The table lists the maximum atomic spin moment and Fermi velocity of 8 crystals of space group I4/mmm, as calculated with LDA in SIESTA. Prior to these calculations, the structures were relaxed with PBE. The mean atomic mass column is obtained from the formula alone, not from the calculations.

| crystal | mean atomic mass (u) | max. spin moment of an atom (μB) | mean Fermi velocity (×10⁵ m/s) |
|---|---|---|---|
| Ni2PdPt | 104.7 | 0.75 | 2.4 |
| Fe2PdPt | 103.3 | 2.90 | 4.1 |
| Mn2Au | 102.3 | 3.38 | 3.6 |
| Ni2Pd | 74.6 | 0.70 | 2.4 |
| TiAl2Ir | 73.5 | 1.02 | 2.5 |
| TiAl2Rh | 51.2 | 0.95 | 2.0 |
| TiAl2Co | 40.2 | 0.72 | 1.8 |
| TiAl2Ni | 40.1 | 0.00 | 2.1 |

The Fermi velocity of Fe2PdPt, 4.1 ×10⁵ m/s, is the highest value in the table. At the other end, 1.8 ×10⁵ m/s is obtained for TiAl2Co. In general, the Fermi velocity is higher where the mean atomic mass is higher. An exception is found for Ni2PdPt and Mn2Au: the mean atomic mass of Ni2PdPt is higher (104.7 u against 102.3 u), yet its Fermi velocity is lower (2.4 ×10⁵ m/s against 3.6 ×10⁵ m/s). For Ni2PdPt and Fe2PdPt, almost equal values of mean atomic mass are found, 104.7 u and 103.3 u, while the Fermi velocity differs clearly: 2.4 ×10⁵ m/s against 4.1 ×10⁵ m/s.